Calculated distance to the site's neighbours, maximum atomic spin moment and density of states near the Fermi level of point defects in crystals that contain iron

For each of 11 point defects in crystals that contain iron, the table gives distance to the site's neighbours, maximum atomic spin moment and density of states near the Fermi level. The values come from calculations with r2SCAN, carried out in VASP.

```
crystal	crystal structure	defect	mean distance to neighbours (Å)	max. spin moment of an atom (μB)	DOS within 0.4 eV of the Fermi level (states/eV per atom)
ThFe2	cubic Laves	25% Hf	3.053	2.4	1.05
FePd3	Cu3Au type	25% Mn	2.754	4.1	0.65
Fe2CoPt	P-6m2	25% Al	2.674	3.0	0.80
GaFe3	Cu3Au type	Sn-doped, cell of 32 atoms	2.647	2.6	0.46
FeW3	Fm-3m	Ni-doped, cell of 32 atoms	2.634	2.5	0.65
Fe2Co3Pt3	P-4m2	25% Cu	2.604	3.3	0.61
MnFeCo3Ni3	P4mm	8.33% Pd	2.561	3.5	0.73
Fe	bcc	6.25% Zn	2.503	2.7	0.69
Fe5SiB2	I4/mcm	Al-doped, cell of 32 atoms	2.325	2.6	0.55
Fe2TeO6	P4_2/mnm	4.17% N	1.941	4.2	0.10
Sr2FeClO3	P4/nmm	8.33% N	1.760	4.0	0.14
```

A larger distance to the site's neighbours mostly goes with a higher density of states near the Fermi level in this set. An exception is Sn-doped GaFe3: its distance to the site's neighbours is larger than that of Fe with 6.25% Zn (2.647 Å against 2.503 Å), but its density of states near the Fermi level is lower (0.46 states/eV per atom against 0.69 states/eV per atom). Sr2FeClO3 with 8.33% N has the smallest distance to the site's neighbours in the table, at 1.760 Å. The largest distance to the site's neighbours, 3.053 Å, is found for ThFe2 with 25% Hf.